# Films with (100) faces: work function and density of states near the Fermi level

For 9 films with (100) faces we ran r2SCAN calculations in GPAW. The table shows the resulting work function and density of states near the Fermi level. All structures used here were first relaxed with PBEsol.

\begin{tabular}{lrrrr}
\hline
crystal & crystal structure & film & work function (eV) & DOS within 0.2 eV of the Fermi level (states/eV per atom) \\
\hline
YCu2Ge2(100) & I4/mmm & 8.0 Å & 4.255 & 0.4 \\
TaMoC2(100) & Imm2 & 8.8 Å & 4.020 & 0.5 \\
CoSbS(100) & Pmn2\_1 & 8.9 Å & 4.874 & 0.5 \\
TiGa3(100) & – & 8 Å, Ga at the surface & 4.472 & 0.6 \\
TaWSi4(100) & C2/m & 4.0 Å & 4.416 & 0.7 \\
Ta4W(100) & – & 7 Å, Ta at the surface & 4.038 & 0.9 \\
TiCd(100) & P4/nmm & 10.0 Å & 3.625 & 0.9 \\
Zr3Ga2(100) & P4/mbm & 14.5 Å & 3.726 & 1.1 \\
TiNb(100) & Cmmm & 9.7 Å & 3.487 & 1.3 \\
\hline
\end{tabular}

CoSbS(100) comes out on top in work function, at 4.874 eV, while TiNb(100) sits at the bottom with 3.487 eV. On the whole, a larger work function goes with a lower density of states near the Fermi level in this table. Expect some exceptions. Not every pair follows this. For TaWSi4(100) the work function is 4.416 eV and the density of states near the Fermi level is 0.7 states/eV per atom. For TaMoC2(100) they are 4.020 eV and 0.5 states/eV per atom. So the larger work function here comes with the higher density of states near the Fermi level. TaMoC2(100) and Ta4W(100) have nearly the same work function (4.020 eV and 4.038 eV), but their density of states near the Fermi level differs clearly: 0.5 states/eV per atom against 0.9 states/eV per atom.